Calculated values of mean nearest-neighbour distance and net spin moment per atom across crystals of space group F-43m

Each row of the table corresponds to one of 10 crystals of space group F-43m and gives its mean nearest-neighbour distance and net spin moment per atom. The values were calculated with PBE using VASP.

| crystal | mean nearest-neighbour distance (Å) | net moment per atom (μB) |
|---|---|---|
| Ti2CoSi | 2.6054 | 0.8 |
| SrDyMgSbO6 | 2.1954 | 0.5 |
| MnGaPtRu | 2.6433 | 1.0 |
| Cr4AlCuS8 | 2.3203 | 0.9 |
| LaSmCrGa6 | 2.6796 | 0.8 |
| CsTiTlAgF6 | 2.2760 | 0.1 |
| Co2CuP2I2 | 2.3524 | 0.1 |
| BaSrDySbO6 | 2.2273 | 0.5 |
| GdYAl4 | 2.9498 | 1.3 |
| MgAl4CuO8 | 1.9368 | 0.1 |

Of all entries, GdYAl4 has the largest mean nearest-neighbour distance, at 2.9498 Å, while MgAl4CuO8 has the smallest mean nearest-neighbour distance, at 1.9368 Å. As a rule, though not without exceptions, the crystals whose mean nearest-neighbour distance is larger are also those whose net spin moment per atom is larger. One departure from this trend is Co2CuP2I2: its mean nearest-neighbour distance of 2.3524 Å is larger than that of SrDyMgSbO6 (2.1954 Å), yet its net spin moment per atom, 0.1 μB, is smaller than the 0.5 μB of SrDyMgSbO6. The mean nearest-neighbour distance hardly separates Cr4AlCuS8 (2.3203 Å) from Co2CuP2I2 (2.3524 Å), while the net spin moment per atom does: 0.9 μB against 0.1 μB.